# Results for crystals of four elements: maximum atomic spin moments

We calculated maximum atomic spin moments for 9 crystals of four elements. The method was r2SCAN and the program was the unnamed code. The results are collected in the table below. The atomic positions and cell shapes had already been relaxed with PBE. The present calculations start from those structures. The mean atomic mass follows from the formula alone. No calculation of the crystal is needed for it.

| crystal | structure | mean atomic mass (u) | max. spin moment of an atom (μB) |
|---|---|---|---|
| Cu4SiGeO8 | I-4 | 34 | 0.665 |
| RbKNiO2 | Cmcm | 43 | 1.280 |
| La4CoPdO8 | C2/m | 61 | 2.377 |
| K4MnPtF12 | R-3m | 35 | 2.474 |
| Na2CoRuO4 | C2/m | 34 | 2.693 |
| AlCo4SiO8 | F-43m | 30 | 2.697 |
| Cr4AlCuS8 | F-43m | 40 | 2.760 |
| Fe3Co4Ni2Si3 | P-3m1 | 50 | 3.068 |
| MnFeCoNi2 | Pc | 57 | 3.486 |

The maximum atomic spin moment does not follow the mean atomic mass in any obvious way. Neither one rises or falls with the other across the table. Of all the crystals here, MnFeCoNi2 has the largest maximum atomic spin moment, with 3.486 μB. The smallest maximum atomic spin moment is found for Cu4SiGeO8, with 0.665 μB.